The 10 crystals of the Cu3Au type in this table are compared by lattice parameter a and shear modulus. The calculations used PBEsol and were run in VASP 6.6.1.

| crystal | a (Å) | shear modulus (GPa) |
|---|---|---|
| LaY3 | 5.030 | 19.63 |
| La3Pb | 4.987 | 24.80 |
| Ti3Sn | 4.109 | 36.39 |
| NaZn3 | 4.078 | 18.03 |
| PdMo3 | 3.916 | 109.06 |
| AuRh3 | 3.856 | 98.15 |
| CoPd3 | 3.798 | 78.81 |
| NiTc3 | 3.736 | 146.01 |
| Co3Pt | 3.604 | 112.70 |
| MnCo3 | 3.436 | 164.87 |

There is a general tendency for the shear modulus to be lower where the lattice parameter a is larger. Compare La3Pb (lattice parameter a 4.987 Å, shear modulus 24.80 GPa) with NaZn3 (lattice parameter a 4.078 Å, shear modulus 18.03 GPa). The lattice parameter a is larger for La3Pb, but the shear modulus is higher, contrary to the tendency. The 3 crystals that contain cobalt have a mean shear modulus of 118.79 GPa. For the others the mean is 64.58 GPa. The shear modulus ranges from 18.03 GPa for NaZn3 to 164.87 GPa for MnCo3.